Below are 15 crystals of space group I-42m. Their minimum direct gaps were computed at the HSE06@PBE level with GPAW. All crystal structures had been optimized with PBEsol before the calculations. One column is not a calculated result. The mean atomic mass follows from the formula of each crystal.

| crystal | mean atomic mass (u) | minimum direct gap (eV) |
|---|---|---|
| KYSn2O6 | 46.1 | 3.5 |
| BaSrZr2O6 | 50.3 | 5.5 |
| NaLaGe2O6 | 40.3 | 2.8 |
| Rb2AlInSe4 | 78.6 | 3.1 |
| Ba6SiSnO10 | 62.8 | 3.5 |
| KYHf2O6 | 58.1 | 6.1 |
| InB3P4 | 33.9 | 1.3 |
| Al2GaBN4 | 23.8 | 4.3 |
| NaLaSn2O6 | 49.5 | 3.7 |
| In2CdSe4 | 94.0 | 1.5 |
| GaAl3As4 | 56.3 | 2.1 |
| Hf3SnO8 | 65.2 | 5.6 |
| NaLaPb2O6 | 67.2 | 0.8 |
| ZrHf3O8 | 62.9 | 6.4 |
| Zn3BeO4 | 33.6 | 3.4 |

Of all the crystals, ZrHf3O8 has the largest minimum direct gap, with 6.4 eV. At the other end stands NaLaPb2O6, with 0.8 eV. Does the minimum direct gap follow the mean atomic mass? For these crystals, no clear pattern emerges. Consider only the 3 crystals that contain hafnium. Their mean minimum direct gap comes to 6.0 eV. The remaining crystals give a mean of 3.0 eV. Take NaLaGe2O6 2.8 eV, NaLaSn2O6 3.7 eV, NaLaPb2O6 0.8 eV. From one member to the next, a single element is replaced by the one below it in its group. The minimum direct gap rises at some steps and falls at others. The mean atomic mass hardly separates Ba6SiSnO10 from ZrHf3O8: 62.8 u against 62.9 u. The minimum direct gap separates them clearly: 3.5 eV against 6.4 eV.